Crystals that contain fluorine and their maximum atomic spin moments

We ran r2SCAN calculations in VASP on 10 crystals that contain fluorine, and what you see in the table are the resulting maximum atomic spin moments. The structures weren't relaxed again. They had been relaxed with PBE+U before. The mean atomic mass column is just worked out from the formula of each crystal.

```
crystal      structure  mean atomic mass (u)  max. spin moment of an atom (μB)
Cs2TlNiF6        Fm-3m                  64.3                              1.62
Cs2HfNi3F12       R-3m                  47.1                              1.77
RbK2CrF6         Fm-3m                  33.0                              2.87
Li2FeOF3          P4_1                  20.4                              4.08
LiLaNi2F8         I422                  34.6                              1.77
Tl4NiF7          F-43m                  84.1                              1.46
Cs3CoF6         I4/mmm                  57.2                              3.24
NaMn2F6           P321                  27.4                              4.54
RbCrCoF6          C2/m                  34.5                              2.88
MnAl2F9           Cmcm                  23.3                              3.77
```

There's a tendency here in the other direction. Where the mean atomic mass is higher, the maximum atomic spin moment is usually smaller. If you compare Cs3CoF6 with RbK2CrF6, it goes against the trend. Cs3CoF6 has the higher mean atomic mass (57.2 u against 33.0 u), and still its maximum atomic spin moment (3.24 μB) is larger than that of RbK2CrF6 (2.87 μB).